The outward shift of the neighbours and defect formation energy of point defects in crystals that contain carbon

We calculated the outward shift of the neighbours and defect formation energy for 14 point defects in crystals that contain carbon with PET-OMAD-S in UPET. The results are given in the table.

| crystal | crystal structure | defect | mean outward shift of neighbours (Å) | defect formation energy (eV) |
|---|---|---|---|---|
| Ge3C | P3m1 | Ge vacancy (site 2 of 6), cell of 31 atoms | -0.42 | -0.4 |
| Si7C | P-43m | C-on-Si antisite (next to 1 C), cell of 32 atoms | -0.37 | 0.6 |
| MoSi4C5 | R3m | C-on-Si antisite (site 4 of 4), cell of 40 atoms | -0.22 | 3.2 |
| SiC | wurtzite | C-on-Si antisite, cell of 36 atoms | -0.22 | 4.1 |
| NbCr2Al2MoC2 | P3m1 | C vacancy (next to 3 Cr and 3 Mo), cell of 31 atoms | -0.06 | 1.1 |
| Ti4Al2CN | P-3m1 | Al vacancy, cell of 31 atoms | 0.00 | 2.7 |
| Ta6CN2 | P312 | N vacancy (site 2 of 2), cell of 26 atoms | 0.00 | 3.9 |
| TiMo3CN3 | P3m1 | N vacancy (site 2 of 3), cell of 31 atoms | 0.01 | 3.0 |
| Nb2AlC | P6_3/mmc | C vacancy, cell of 31 atoms | 0.01 | 2.5 |
| Si8GeC7 | Pm | C vacancy (site 1 of 7), cell of 31 atoms | 0.02 | 2.9 |
| Hf2Ta3C5 | R-3m | Ta vacancy (site 2 of 2), cell of 29 atoms | 0.02 | 5.0 |
| Hf2CN | R-3m | N vacancy, cell of 31 atoms | 0.03 | 3.9 |
| ZrHf5C6 | C2/m | Hf vacancy (site 1 of 3), cell of 23 atoms | 0.10 | 9.6 |
| TaNbC2 | P-6m2 | Nb vacancy, cell of 35 atoms | 0.14 | 4.9 |

- The table showed a tendency for the outward shift of the neighbours to be larger in crystals whose defect formation energy was higher.
- Comparing the C-on-Si antisite in SiC with the C vacancy in Nb2AlC gave a counterexample. The defect formation energy of the C-on-Si antisite in SiC, 4.1 eV, was higher than that of the C vacancy in Nb2AlC, 2.5 eV, whereas its outward shift of the neighbours, -0.22 Å, was smaller than the 0.01 Å found for the C vacancy in Nb2AlC.
- The comparison of the N vacancy in Ta6CN2 and the C vacancy in Si8GeC7 gave a further exception. For the N vacancy in Ta6CN2 the defect formation energy came out higher, at 3.9 eV against 2.9 eV, and the outward shift of the neighbours came out smaller, at 0.00 Å against 0.02 Å.
- We split the table into the 3 crystals that contain hafnium and the others. The mean defect formation energy was 6.2 eV for the first group and 2.6 eV for the second.
- Of all entries, the Hf vacancy in ZrHf5C6 had the highest defect formation energy (9.6 eV) and the Ge vacancy in Ge3C the lowest defect formation energy (-0.4 eV).

The defect energies were computed for neutral defects, with atoms exchanged with the pure elements.